### Calculated lattice parameter a, minimum direct gap and lattice parameter b for a set of crystals of space group P2/m that contain iodine

For 7 crystals of space group P2/m that contain iodine, lattice parameter a, minimum direct gap and lattice parameter b were calculated with PBE+D3(BJ) in GPAW and are tabulated below. Mean atomic masses are taken from the formulas rather than computed.

\begin{tabular}{lrrrr}
\hline
crystal & a (Å) & mean atomic mass (u) & minimum direct gap (eV) & b (Å) \\
\hline
InAgI2Br2 & 6.55 & 106.05 & 0.883 & 4.1941 \\
CuBiI2Br2 & 6.48 & 114.36 & 0.337 & 4.0679 \\
LiInI2Br2 & 6.64 & 89.23 & 1.675 & 4.0864 \\
Ga2Te2ICl & 5.97 & 92.83 & 1.515 & 4.1178 \\
ScAgI4 & 6.71 & 110.07 & 0.826 & 4.1435 \\
CdPbI4 & 6.88 & 137.87 & 2.495 & 4.3576 \\
MgAlSe2I & 4.58 & 67.23 & 1.452 & 3.7018 \\
\hline
\end{tabular}

Crystals with a larger lattice parameter b mostly have a larger lattice parameter a as well. The trend does not hold for InAgI2Br2 and LiInI2Br2: with a larger lattice parameter b (4.1941 Å against 4.0864 Å), InAgI2Br2 has a smaller lattice parameter a (6.55 Å against 6.64 Å). CdPbI4 has the largest lattice parameter b (4.3576 Å), MgAlSe2I the smallest (3.7018 Å).